This memo covers 19 point defects in crystals that contain cobalt. Their change in volume per atom and distance to the site's neighbours were calculated with UPET using PET-OMat-S, and the results are tabulated below.

\begin{tabular}{lrrrr}
\hline
crystal & crystal structure & defect & change in volume (\%) & mean distance to neighbours (Å) \\
\hline
MnCo2Sn & Heusler & 25\% Ga & -3.3 & 2.495 \\
Co2Pd & I4/mmm & 20\% Ni & -2.6 & 2.595 \\
CoF2 & P4\_2/mnm & Al-doped, cell of 24 atoms & -1.9 & 1.858 \\
Al2CoRu & Heusler & Fe-doped, cell of 32 atoms & -0.8 & 2.501 \\
Fe3Co & R-3m & 12.5\% Ni & 0.0 & 2.482 \\
Co3Rh2Ru & P3m1 & 8.33\% Ni & 0.0 & 2.586 \\
Co3Cu & P-6m2 & 8.33\% Ni & 0.1 & 2.476 \\
TiTa2Co9 & P4/mmm & 5.56\% Ni & 0.2 & 2.541 \\
Fe2Co3Ni3 & Pmmm & 8.33\% Mn & 0.4 & 2.524 \\
MnCo2Si & Heusler & Al-doped, cell of 32 atoms & 0.5 & 2.480 \\
ZnCo2S4 & spinel & Se-doped, cell of 28 atoms & 1.1 & 2.379 \\
TaCo2 & cubic Laves & Zn-doped, cell of 24 atoms & 1.1 & 2.413 \\
Al2CoRh & P4/mmm & 12.5\% Zn & 1.5 & 2.576 \\
Al2CoCu & P4/mmm & 25\% Ru & 2.1 & 2.538 \\
CoPtO2 & R-3m & 25\% Cu & 2.3 & 1.991 \\
Co5Ir3 & Fmm2 & 16.7\% Au, −3.6\% biaxial strain in the (100) plane & 2.6 & 2.603 \\
Co9S8 & Fm-3m & Ga-doped, cell of 34 atoms & 3.6 & 2.521 \\
Co & fcc & 12.5\% Hf & 9.4 & 2.562 \\
NaCoO2 & R-3m & 12.5\% Cl & 21.8 & 2.406 \\
\hline
\end{tabular}

For change in volume per atom, the extremes are NaCoO2 with 12.5% Cl at 21.8 % and MnCo2Sn with 25% Ga at -3.3 %, the former being the largest and the latter the smallest in the table. The distance to the site's neighbours and the change in volume per atom do not appear to be related in any consistent way here. The distance to the site's neighbours hardly differs between Se-doped ZnCo2S4 and NaCoO2 with 12.5% Cl (2.379 Å, 2.406 Å), whereas the change in volume per atom does (1.1 %, 21.8 %).